# A comparison of mean nearest-neighbour distance, density and formation energy across crystals of space group Pnma that contain oxygen

Here we consider 6 crystals of space group Pnma that contain oxygen and report their mean nearest-neighbour distance, density and formation energy, which were calculated at the MACE-MPA-0 level with MACE. Unlike the other columns, the mean atomic mass is fixed by the formula and needs no calculation.

| crystal | mean atomic mass (u) | mean nearest-neighbour distance (Å) | density (g/cm³) | formation energy (eV/atom) |
|---|---|---|---|---|
| SnSO5 | 33.0 | 1.60 | 3.4 | -1.4631 |
| Al2SiO5 | 20.3 | 1.69 | 3.1 | -3.1018 |
| SnTeO5 | 46.6 | 1.87 | 4.1 | -1.1018 |
| MgSnO3 | 38.2 | 2.06 | 5.6 | -2.1713 |
| LaLuO3 | 72.4 | 2.24 | 8.2 | -3.7396 |
| SrHgO2 | 80.1 | 2.33 | 8.1 | -1.6511 |

Among these crystals, LaLuO3 has the highest density, at 8.2 g/cm³, while Al2SiO5 has the lowest, at 3.1 g/cm³. In most cases, a crystal with a higher density than another also has a larger mean nearest-neighbour distance. An example of an exception is provided by SnSO5 and Al2SiO5. The density is higher for SnSO5 (3.4 g/cm³) than for Al2SiO5 (3.1 g/cm³), but the mean nearest-neighbour distance is smaller for SnSO5, at 1.60 Å against 1.69 Å. The mean density is 4.4 g/cm³ among the 3 crystals that contain tin and 6.5 g/cm³ among the remaining ones.